This table contains calculated values of ionisation energy, electron affinity, layer spacing and mean nearest-neighbour distance for 7 sheets that contain tellurium. The calculations used PBE+D3(BJ) and were carried out in GPAW 26.7.0.

```
crystal                            form  ionisation energy (eV)  electron affinity (eV)  layer spacing (Å)  mean nearest-neighbour distance (Å)
PtTe2           turned 180°, Te over Te                   4.546                     4.2               6.71                                 2.69
ZrTe5                          2 layers                   4.424                     4.4               7.16                                 2.89
InTe         parallel, Te over a hollow                   4.990                     4.0               8.70                                 2.82
Sb2TeSe2                       2 layers                   5.059                     4.6               9.60                                 2.90
Sb2Te2S                        2 layers                   4.831                     4.5               9.68                                 2.89
Bi2Te3             parallel, Te over Bi                   5.007                     4.3              10.51                                 3.09
MnBi2Te4  parallel, Te over a deeper Te                   4.542                     4.1              13.47                                 2.97
```

In general, where the mean nearest-neighbour distance is larger, the layer spacing is larger too. The tendency does not hold for ZrTe5 compared with InTe. Although the mean nearest-neighbour distance of ZrTe5 is larger (2.89 Å against 2.82 Å), its layer spacing, 7.16 Å, is smaller than the 8.70 Å of InTe. The largest value of layer spacing is found for MnBi2Te4, the smallest for PtTe2. The two values are 13.47 Å and 6.71 Å.